# Point defects in crystals that contain boron: maximum atomic spin moment and defect formation energy

The maximum atomic spin moment and defect formation energy shown for these 6 point defects in crystals that contain boron come from PBEsol calculations run in Quantum ESPRESSO 7.5.

```
crystal    crystal structure                                      defect  max. spin moment of an atom (μB)  defect formation energy (eV)
Ni20Sn3B6              Fm-3m  Ni vacancy (3-fold site), cell of 28 atoms                              0.00                         1.560
AlInBN3                   Cm   N vacancy (site 5 of 6), cell of 35 atoms                              0.04                         3.846
Al2B3N5                  R3m   B vacancy (site 3 of 3), cell of 39 atoms                              0.21                         6.999
Al3GaB2N6                 Cm   B vacancy (site 2 of 2), cell of 35 atoms                              0.25                         7.059
GaPbBO4                 Pnma                 B vacancy, cell of 27 atoms                              0.67                        10.444
MgTiB2O6                 R-3                 B vacancy, cell of 39 atoms                              0.50                        10.486
```

At 0.67 μB, the maximum atomic spin moment of the B vacancy in GaPbBO4 is the largest in the table. That of the Ni vacancy in Ni20Sn3B6, at 0.00 μB, is the smallest. As a rule, the defect formation energy is higher where the maximum atomic spin moment is larger, with some exceptions. The B vacancy in GaPbBO4 has a larger maximum atomic spin moment than the B vacancy in MgTiB2O6 (0.67 μB against 0.50 μB). Its defect formation energy, at 10.444 eV, is nevertheless lower than the 10.486 eV of the B vacancy in MgTiB2O6. The 3 crystals that contain aluminium have a mean maximum atomic spin moment of 0.17 μB. The others average 0.39 μB.

The defects carry no charge, and the energies assume exchange of atoms with the pure elements.